Using CP2K 2026.2, the electron affinity, ionisation energy and band gap were calculated at the LDA level for 19 films that contain oxygen, and the values are summarised in the following table. All calculations were carried out on structures relaxed beforehand with PBE.

| crystal | crystal structure | film | electron affinity (eV) | ionisation energy (eV) | band gap (eV) |
|---|---|---|---|---|---|
| Cs2HgO2(110) | I4/mmm | 9.6 Å | 1.9 | 3.881 | 1.939 |
| LaYO3(010) | P2_1/m | 5.7 Å | 1.6 | 4.161 | 2.537 |
| Y2O3(11-20) | P-3m1 | 11.0 Å | 1.9 | 4.694 | 2.830 |
| La2MgTiO6(010) | P2_1/c | 5.7 Å | 2.3 | 5.466 | 3.204 |
| CaMnO3(100) | Pnma | 5.4 Å | 4.8 | 5.502 | 0.729 |
| MgZnCdO3(11-20) | P3m1 | 6.3 Å | 4.7 | 5.545 | 0.882 |
| LaOF(110) | half-Heusler | 4.1 Å | 1.5 | 5.687 | 4.167 |
| ScInO3(10-10) | P6_3/mmc | 12.0 Å | 4.5 | 5.804 | 1.256 |
| Ag2O(111) | Pn-3m | 5.6 Å | 5.2 | 5.896 | 0.654 |
| La2O3(0001) | P-3m1 | 18.5 Å | 2.1 | 5.919 | 3.837 |
| ScZnInO4(11-20) | R3m | 3.4 Å | 4.2 | 6.353 | 2.163 |
| Al2O3(100) | Pbcn | 10.6 Å | 2.4 | 6.397 | 3.954 |
| ZnO(110) | zinc blende | 9.8 Å | 5.3 | 6.412 | 1.106 |
| AlInO3(11-20) | R3c | 5.2 Å | 5.4 | 6.748 | 1.375 |
| ScGaO3(001) | C2/m | 5.9 Å | 4.5 | 6.995 | 2.450 |
| TiSiO4(010) | Cmmm | 9.5 Å | 7.4 | 7.829 | 0.442 |
| SnSiO4(010) | Cmmm | 6.5 Å | 6.6 | 8.030 | 1.415 |
| TiGeO4(100) | Cmmm | 6.5 Å | 5.8 | 8.080 | 2.271 |
| SiGeO4(110) | C222_1 | 5.1 Å | 4.7 | 8.816 | 4.133 |

In general, the ionisation energy tends to be higher where the electron affinity is larger. The comparison of CaMnO3(100) with Al2O3(100) runs counter to this trend. Although CaMnO3(100) has the larger electron affinity of the two (4.8 eV against 2.4 eV), its ionisation energy is lower (5.502 eV against 6.397 eV).